The 9 crystals that contain selenium in the table come with their effective electron masses. These are PW91 results from GPAW. The mean atomic mass follows directly from each formula.

<table>
<tr><th>crystal</th><th>structure</th><th>mean atomic mass (u)</th><th>electron mass (mₑ)</th></tr>
<tr><td>CaSe</td><td>rock salt</td><td>60</td><td>0.41</td></tr>
<tr><td>HfSnTe2Se2</td><td>C2</td><td>118</td><td>0.60</td></tr>
<tr><td>MgSe</td><td>wurtzite</td><td>52</td><td>0.20</td></tr>
<tr><td>MgSe</td><td>rock salt</td><td>52</td><td>0.29</td></tr>
<tr><td>ZnCdSeS</td><td>R3m</td><td>72</td><td>0.10</td></tr>
<tr><td>ZnSe</td><td>zinc blende</td><td>72</td><td>0.09</td></tr>
<tr><td>BeCdSeS</td><td>R3m</td><td>58</td><td>0.18</td></tr>
<tr><td>MgCdSeS</td><td>R3m</td><td>62</td><td>0.16</td></tr>
<tr><td>SrSe</td><td>rock salt</td><td>83</td><td>0.40</td></tr>
</table>

Of all entries, HfSnTe2Se2 has the largest effective electron mass, 0.60 mₑ. ZnSe has the smallest one, 0.09 mₑ. Sorting by effective electron mass does not bring any clear order into the mean atomic mass.

The effective electron mass goes up and down along MgSe (rock salt) 0.29 mₑ, CaSe 0.41 mₑ, SrSe 0.40 mₑ. The 3 crystals that contain cadmium have a mean effective electron mass of 0.15 mₑ. The others average 0.33 mₑ.